Calculations with r2SCAN+rVV10, run in the unnamed plane-wave code, supplied the density, mean nearest-neighbour distance and band gap of the 8 crystals of three elements collected in the table below. One column stands apart: the mean atomic mass is read off the formula, not obtained from the calculations.

| crystal | density (g/cm³) | mean atomic mass (u) | mean nearest-neighbour distance (Å) | band gap (eV) |
|---|---|---|---|---|
| TiTaAg2 (P2/m) | 10.87 | 111.14 | 2.815 | 0.00 |
| LiAuSb (P4/nmm) | 8.19 | 108.56 | 2.776 | 0.00 |
| GaInSe2 (Cm) | 5.62 | 85.62 | 2.516 | 1.22 |
| ZnSnO2 (P4/nmm) | 6.21 | 54.02 | 2.053 | 1.45 |
| LiOsO3 (R-3c) | 8.41 | 49.03 | 1.899 | 0.00 |
| ScTaO4 (Pc) | 7.48 | 48.32 | 1.991 | 3.55 |
| Ga6AsN5 (R32) | 5.12 | 46.94 | 1.895 | 0.41 |
| Ca2SnO4 (Pbam) | 4.84 | 37.55 | 2.149 | 3.51 |

Of all the crystals listed, TiTaAg2 has the largest mean nearest-neighbour distance, namely 2.815 Å, and Ga6AsN5 the smallest, namely 1.895 Å. Broadly speaking, a larger mean nearest-neighbour distance goes hand in hand with a higher mean atomic mass in this table. Ca2SnO4 and LiOsO3 go against the tendency: Ca2SnO4 has the larger mean nearest-neighbour distance of the two (2.149 Å against 1.899 Å), while its mean atomic mass is lower (37.55 u against 49.03 u).